# Notes on films that contain indium: band gap, ionisation energy and mean nearest-neighbour distance

This table lists the band gap, ionisation energy and mean nearest-neighbour distance of 8 films that contain indium. All values were calculated with PBEsol in GPAW 26.7.0.

| crystal | crystal structure | film | band gap (eV) | ionisation energy (eV) | mean nearest-neighbour distance (Å) |
|---|---|---|---|---|---|
| Cs2InAgF6(110) | Fm-3m | 12.7 Å | 2.1 | 6.00 | 2.30 |
| AlInP2(11-20) | P3m1 | 6.0 Å | 1.1 | 5.61 | 2.39 |
| GaInAs2(11-20) | R3m | 6.2 Å | 0.3 | 4.99 | 2.50 |
| InTlSe2(101) | I4/mcm | 10.4 Å | 1.2 | 4.80 | 2.69 |
| GaIn2As3(100) | Imm2 | 4.2 Å | 1.5 | 5.15 | 2.48 |
| AlGaInAs3(11-20) | P3m1 | 6.2 Å | 0.3 | 5.14 | 2.48 |
| Al2InAsP2(11-20) | P3m1 | 4.0 Å | 1.9 | 5.73 | 2.36 |
| In3SbAsP(100) | Imm2 | 10.9 Å | 0.5 | 4.67 | 2.61 |

- Cs2InAgF6(110) has the highest ionisation energy in the table, at 6.00 eV. In3SbAsP(100) has the lowest ionisation energy, at 4.67 eV.
- Compare the ionisation energy with the mean nearest-neighbour distance. On the whole, a higher ionisation energy comes with a smaller mean nearest-neighbour distance.
- Compare InTlSe2(101) with In3SbAsP(100). The ionisation energy is 4.80 eV for InTlSe2(101) and 4.67 eV for In3SbAsP(100). By the tendency, you would expect the opposite of what we find: the mean nearest-neighbour distance of InTlSe2(101) is larger, 2.69 Å against 2.61 Å.